For 8 films that contain yttrium, I calculated the minimum direct gap and ionisation energy with r2SCAN in VASP. The results are in the table below.

| crystal | crystal structure | film | minimum direct gap (eV) | ionisation energy (eV) |
|---|---|---|---|---|
| YCN(010) | C2/m | 5.6 Å | 0.451 | 2.6 |
| YH2Cl(11-20) | P6/mmm | 11.4 Å | 1.716 | 5.0 |
| YWN3(001) | C2/c | 11.6 Å | 1.951 | 5.8 |
| Y2O3(010) | Pccn | 12.1 Å | 2.845 | 4.2 |
| YAuO2(10-10) | P6_3/mmc | 9.2 Å | 3.085 | 5.5 |
| YVO4(001) | I4_1/a | 8.3 Å | 3.088 | 7.6 |
| YNbO4(001) | P2/c | 10.5 Å | 4.037 | 7.5 |
| YPO4(110) | I4_1/amd | 12.2 Å | 5.536 | 7.7 |

Crystals with a larger minimum direct gap tend, on the whole, to have a higher ionisation energy as well. This does not hold for Y2O3(010) and YH2Cl(11-20). The minimum direct gap of Y2O3(010) is larger, at 2.845 eV against 1.716 eV, but its ionisation energy is lower, at 4.2 eV against 5.0 eV. Although the minimum direct gap of YAuO2(10-10) and that of YVO4(001) are almost equal, at 3.085 eV and 3.088 eV, their ionisation energy differs clearly: 5.5 eV against 7.6 eV.